## Results for films that contain germanium, ionisation energy, surface energy and minimum direct gap

For 12 films that contain germanium, the ionisation energy, surface energy and minimum direct gap were computed with PBE in Quantum ESPRESSO 7.5. The table shows them.

\begin{tabular}{lrrrrr}
\hline
crystal & crystal structure & film & ionisation energy (eV) & surface energy (J/m²) & minimum direct gap (eV) \\
\hline
Cs2GeF6(110) & Fm-3m & 13.0 Å & 8.02 & 0.134 & 5.80 \\
GeSe2(100) & Fdd2 & 9.8 Å & 5.45 & 0.247 & 1.18 \\
ZnGeAsP(11-20) & R3m & 4.0 Å & 5.52 & 0.330 & 1.22 \\
LiGeBO4(100) & I-4 & 4.6 Å & 6.93 & 0.626 & 3.79 \\
Si2Ge2SnC(010) & Cm & 7.4 Å & 4.58 & 0.657 & 0.40 \\
SnGeSiC(11-20) & P3m1 & 3.8 Å & 4.73 & 0.689 & 0.76 \\
In2Ge2O7(110) & C2/m & 10.6 Å & 7.39 & 0.747 & 1.69 \\
ZnGeP2(110) & I-42d & 5.8 Å & 5.41 & 0.764 & 0.47 \\
HfGeO4(100) & Cmmm & 13.2 Å & 7.84 & 0.785 & 1.11 \\
GeSnN2(010) & Ima2 & 11.7 Å & 4.45 & 0.971 & 1.18 \\
SiGeO4(010) & Pc & 21.4 Å & 8.00 & 1.374 & 2.82 \\
Ge2N2O(110) & Imm2 & 11.8 Å & 6.83 & 1.463 & 1.88 \\
\hline
\end{tabular}

Cs2GeF6(110) has the largest minimum direct gap in the table (5.80 eV). The smallest minimum direct gap belongs to Si2Ge2SnC(010) (0.40 eV). There is a tendency for the minimum direct gap to be larger in crystals whose ionisation energy is higher.

An exception is ZnGeP2(110): its ionisation energy is higher than that of GeSnN2(010) (5.41 eV against 4.45 eV), yet its minimum direct gap is smaller (0.47 eV against 1.18 eV). The same kind of exception occurs for HfGeO4(100) and ZnGeAsP(11-20). Although HfGeO4(100) has the higher ionisation energy of the two (7.84 eV against 5.52 eV), its minimum direct gap is smaller: 1.11 eV against 1.22 eV.